Calculated values of the ionisation energy, minimum direct gap and electron affinity are presented for 7 films that contain oxygen. The calculations were carried out with GPAW at the PBEsol+D3 level. Structural relaxation was carried out beforehand at the PBE level.

```
crystal      crystal structure    film  ionisation energy (eV)  minimum direct gap (eV)  electron affinity (eV)
Al2O3(0001)               R-3c   4.4 Å                   5.605                    3.417                    2.20
LiBO2(110)               I-42d   7.4 Å                   6.362                    6.001                    0.61
SiGeO4(001)             P2_1/c   9.4 Å                   6.956                    2.456                    4.50
SnSiO4(010)               Cmmm  13.0 Å                   7.335                    1.431                    5.96
SiO2(110)               C222_1  13.2 Å                   6.160                    1.628                    4.53
GeO2(001)                 Pa-3   4.8 Å                   7.557                    1.167                    6.39
Li2O(111)         antifluorite  13.4 Å                   3.938                    3.023                    0.91
```

The minimum direct gap and the electron affinity broadly move in opposite directions: where the former is larger, the latter is usually smaller. One exception is Al2O3(0001) relative to Li2O(111). The minimum direct gap is 3.417 eV for Al2O3(0001) and 3.023 eV for Li2O(111), but the electron affinity of Al2O3(0001), 2.20 eV, is larger than the 0.91 eV of Li2O(111). The 3 crystals that contain silicon have a mean minimum direct gap of 1.838 eV, compared with 3.402 eV for the remainder. Values of the minimum direct gap range from 1.167 eV for GeO2(001) to 6.001 eV for LiBO2(110).